## Crystals that contain yttrium: Poisson's ratio, volume per atom, Debye temperature and elastic constant C12

The table lists the Poisson's ratio, volume per atom, Debye temperature and elastic constant C12 of 7 crystals that contain yttrium. All values were calculated with PET-OMat-S in UPET 0.3.1.

```
crystal                   Poisson's ratio  volume per atom (Å³)  elastic Debye temperature (K)  C12 (GPa)
YGaPt (P-62m)                        0.35                19.872                            230       76.0
YTiO3 (cubic perovskite)             0.38                11.815                            435      102.6
Y2CN (R-3m)                          0.26                15.607                            488       94.3
YNiBi (half-Heusler)                 0.24                22.753                            284       40.0
ErYCdAg (F-43m)                      0.31                24.883                            207       48.2
Na3CaYSe4 (P-43m)                    0.37                31.406                            189       27.1
YAuS2 (P3m1)                         0.39                24.662                            160       52.6
```

Na3CaYSe4 has the largest volume per atom, at 31.406 Å³, and YTiO3 the smallest, at 11.815 Å³. There is a tendency for the elastic constant C12 to decrease as the volume per atom increases. For ErYCdAg and YNiBi the order is not as expected. ErYCdAg has a larger volume per atom (24.883 Å³ against 22.753 Å³) and a higher elastic constant C12 (48.2 GPa against 40.0 GPa).